### Table of maximum zone-centre phonon frequency without LO shift, mean nearest-neighbour distance and minimum direct gap for crystals that contain titanium

The table below lists the maximum zone-centre phonon frequency without LO shift, mean nearest-neighbour distance and minimum direct gap of 13 crystals that contain titanium. All values were calculated with r2SCAN+rVV10 in VASP.

\begin{tabular}{lrrr}
\hline
crystal & max. phonon at Γ, no LO shift (cm⁻¹) & mean nearest-neighbour distance (Å) & minimum direct gap (eV) \\
\hline
TiSnSe4 (P3m1) & 279.6 & 2.6349 & 0.428 \\
TiSnS4 (P-3m1) & 379.6 & 2.4977 & 0.833 \\
HfTiS4 (P2/m) & 352.0 & 2.4559 & 0.728 \\
TiS2 (CdI2 type) & 380.1 & 2.4203 & 0.635 \\
TiCoAs (half-Heusler) & 295.6 & 2.4066 & 2.223 \\
TiBrN (Pmmn) & 663.6 & 2.2006 & 0.924 \\
Ba2TiPbO6 (P4/mmm) & 725.1 & 2.1832 & 1.650 \\
Ce2TiO6 (P-3m1) & 607.9 & 2.1646 & 1.288 \\
ZrTiPb2O6 (P4/mmm) & 767.4 & 2.1441 & 2.019 \\
HfTiPb2O6 (P4/mmm) & 777.0 & 2.1354 & 1.976 \\
TiSnPb2O6 (P4/mmm) & 764.9 & 2.1293 & 2.166 \\
TiSiC2 (P-4m2) & 778.3 & 1.9388 & 0.803 \\
TiSiC2 (P3m1) & 751.2 & 1.9142 & 1.213 \\
\hline
\end{tabular}

- As a rule, crystals with a higher maximum zone-centre phonon frequency without LO shift have a smaller mean nearest-neighbour distance, though the tendency is not strict.
- Compare HfTiPb2O6 with TiSiC2 (P3m1): the maximum zone-centre phonon frequency without LO shift of HfTiPb2O6 is higher (777.0 cm⁻¹ against 751.2 cm⁻¹), while its mean nearest-neighbour distance is larger (2.1354 Å against 1.9142 Å). This runs against the tendency.
- Of the crystals listed, 3 contain sulfur. Their mean maximum zone-centre phonon frequency without LO shift is 370.6 cm⁻¹, while that of the others is 641.1 cm⁻¹.